**Surface energy, mean nearest-neighbour distance and band gap across films that contain oxygen**

Let's start with the table. It has 16 films that contain oxygen, and the surface energy, mean nearest-neighbour distance and band gap for each come from calculations with PBEsol in GPAW 26.7.0.

| crystal | crystal structure | film | surface energy (J/m²) | mean nearest-neighbour distance (Å) | band gap (eV) |
|---|---|---|---|---|---|
| IrO2(100) | rutile | 4.5 Å | 2.133 | 1.938 | 0.000 |
| Ti2SO(010) | Imm2 | 9.2 Å | 1.869 | 2.122 | 0.000 |
| TaAlO4(010) | C2/c | 15.0 Å | 1.846 | 1.850 | 3.039 |
| TaPO5(100) | P4/nmm | 9.7 Å | 1.387 | 1.632 | 2.489 |
| MgZnO2(010) | Pmc2_1 | 11.2 Å | 1.306 | 1.932 | 1.728 |
| SnO2(100) | rutile | 4.8 Å | 1.288 | 2.010 | 1.879 |
| In2O3(0001) | R-3c | 14.6 Å | 1.217 | 2.093 | 1.243 |
| TaNb3O8(010) | Cmmm | 10.4 Å | 1.082 | 1.959 | 0.000 |
| Lu2Si2O7(110) | C2/m | 15.9 Å | 1.068 | 1.739 | 4.086 |
| TiIrO4(010) | Cmmm | 12.9 Å | 0.973 | 1.936 | 0.000 |
| LaCuO2(11-20) | R-3m | 5.7 Å | 0.833 | 1.920 | 1.743 |
| BaZnSO(100) | Cmcm | 9.8 Å | 0.803 | 2.214 | 2.010 |
| ZnCdO2(11-20) | R3m | 10.1 Å | 0.735 | 1.974 | 0.671 |
| CdO(001) | rock salt | 16.5 Å | 0.683 | 2.339 | 0.000 |
| TaVO5(010) | P2_1/m | 5.6 Å | 0.567 | 1.770 | 2.053 |
| BiAsO4(001) | I4_1/a | 8.7 Å | 0.554 | 1.835 | 2.647 |

If you try to match surface energy against band gap, nothing systematic comes out here. For TaNb3O8(010) and Lu2Si2O7(110) the surface energy hardly differs (1.082 J/m² and 1.068 J/m²), while the band gap clearly does (0.000 eV and 4.086 eV). The surface energy spans from 0.554 J/m² for BiAsO4(001) up to 2.133 J/m² for IrO2(100).